**Calculated maximum gap near the Fermi level and maximum atomic spin moment for point defects in crystals that contain chlorine**

For 19 point defects in crystals that contain chlorine, the table gives maximum gap near the Fermi level and maximum atomic spin moment. Everything in it was computed with r2SCAN in VASP. Before these calculations, the structures had been relaxed with PBEsol, which is another method.

```
crystal      crystal structure                                                                  defect  max. gap near the Fermi level (eV)  max. spin moment of an atom (μB)
KClO3                      R3m                                              Ba-doped, cell of 35 atoms                                 5.0                             0.084
BaClF                   P4/nmm                                            Cl vacancy, cell of 23 atoms                                 4.7                             0.018
LiCl                      Immm     Cl vacancy, −2% biaxial strain in the (110) plane, cell of 31 atoms                                 4.2                             0.009
Li6MgCl8                 Fm-3m                              Cl vacancy (6-fold site), cell of 29 atoms                                 4.1                             0.014
KNa4Cl5                   Immm                                        H interstitial, cell of 31 atoms                                 3.1                             0.348
Rb2ICl                  P4/mmm                                              Te-doped, cell of 32 atoms                                 2.9                             0.419
Ba2CuClO2                 R-3m                                            Cu vacancy, cell of 23 atoms                                 2.8                             0.154
Ba2BrClF2                 P4mm                                               O-doped, cell of 24 atoms                                 2.7                             0.754
K2PdCl4                 P4/mmm  Pd vacancy, +0.75% biaxial strain in the (001) plane, cell of 27 atoms                                 2.7                             0.229
Na5BrCl4                  R-3m                                        H interstitial, cell of 31 atoms                                 2.7                             0.337
CrH12IN4Cl2               C2/m                                      I-on-Cl antisite, cell of 40 atoms                                 2.6                             2.954
RbKTiCl6                 F-43m                                       Rb interstitial, cell of 37 atoms                                 2.4                             0.264
CdHClO                  P6_3mc                                              Ag-doped, cell of 32 atoms                                 2.0                             0.415
Sr2NCl                    R-3m    Sr vacancy, +1% biaxial strain in the (0001) plane, cell of 27 atoms                                 1.8                             0.421
Cs2PdCl4                P4/mmm                                              In-doped, cell of 28 atoms                                 1.5                             0.332
Cs2MnCl4                I4/mmm                                       Mn interstitial, cell of 29 atoms                                 1.2                             4.458
Ba2PCl                    R-3m                                                                   25% O                                 1.2                             0.243
Li5PS4Cl2                 Amm2                                                                6.25% Bi                                 0.7                             0.533
Li2CoCl4                  Cmmm                                              Fe-doped, cell of 28 atoms                                 0.5                             3.687
```

- At the top end for maximum atomic spin moment is the Mn interstitial in Cs2MnCl4 with 4.458 μB. At the bottom is the Cl vacancy in LiCl with 0.009 μB.
- As a rule, a larger maximum gap near the Fermi level goes along with a smaller maximum atomic spin moment in this table, though it doesn't hold for every pair.
- O-doped Ba2BrClF2 doesn't fit that tendency. Its maximum gap near the Fermi level is larger than that of Ba2PCl with 25% O (2.7 eV against 1.2 eV), yet its maximum atomic spin moment is larger (0.754 μB against 0.243 μB).